For 8 point defects in crystals that contain phosphorus, the change in volume per atom, gap between filled and empty levels and distance to the site's neighbours come from calculations with r2SCAN in the unnamed code. The table collects them.

| crystal | crystal structure | defect | change in volume (%) | gap between filled and empty levels (eV) | mean distance to neighbours (Å) |
|---|---|---|---|---|---|
| Ga6Sb3As2P | Cm | Te-doped, cell of 24 atoms | 1.37 | 0.0 | 2.73 |
| InP | zinc blende | Lu-doped, cell of 32 atoms | 0.87 | 1.2 | 2.64 |
| AlP | zinc blende | Sb-doped, cell of 54 atoms | 1.37 | 1.7 | 2.57 |
| GaIn2AsP2 | Cm | Hg-doped, cell of 36 atoms | -0.24 | 0.0 | 2.56 |
| Ga7InP8 | I-4m2 | Se-doped, cell of 32 atoms | 1.45 | 0.0 | 2.56 |
| Ga2AsP | Cm | Al-doped, +2% biaxial strain in the (010) plane, cell of 32 atoms | 0.03 | 1.3 | 2.43 |
| ZnSiP2 | I-42d | Ge-doped, cell of 32 atoms | 0.63 | 1.6 | 2.32 |
| KInP2S7 | C2 | Si-doped, cell of 33 atoms | 0.47 | 0.0 | 2.13 |

The distance to the site's neighbours of Sb-doped AlP is 2.57 Å, close to the 2.56 Å of Se-doped Ga7InP8. The gap between filled and empty levels, however, is 1.7 eV for Sb-doped AlP and 0.0 eV for Se-doped Ga7InP8. The gap between filled and empty levels does not follow the distance to the site's neighbours in any clear way here. The mean gap between filled and empty levels is 0.3 eV for the 4 crystals that contain indium, and 1.1 eV for the others.